Computed minimum direct gaps for crystals that contain nitrogen

We calculated the minimum direct gaps of 9 crystals that contain nitrogen with LDA (VWN) in FLEUR MaX-R8.1. The results are collected in the table. The structures used here had been relaxed with PBEsol in a previous step. Unlike the other columns, the mean atomic mass requires no calculation beyond the formula.

```
crystal      structure  mean atomic mass (u)  minimum direct gap (eV)
Y2GaN3          I4/mmm                  48.3                     0.67
Ca3NCl3          Pm-3m                  34.4                     1.30
YScN2             P3m1                  40.5                     1.84
InBN2            I-42d                  38.4                     1.91
GaAlN2          P4/mmm                  31.2                     2.11
ScAl2GaN4          R3m                  28.1                     2.18
AlBN2             R-3m                  16.5                     3.45
Si3N4            I-43d                  20.0                     4.12
AlN        zinc blende                  20.5                     4.17
```

In general, the minimum direct gap is smaller where the mean atomic mass is higher. AlN and AlBN2 run against this tendency. The mean atomic mass is 20.5 u for AlN and 16.5 u for AlBN2, but the minimum direct gap of AlN, 4.17 eV, is larger than that of AlBN2, 3.45 eV.

In this set, Y2GaN3 has the smallest minimum direct gap, 0.67 eV, and AlN the largest, 4.17 eV. Averaged over the 3 crystals that contain gallium, the minimum direct gap is 1.65 eV, compared with 2.80 eV for the rest.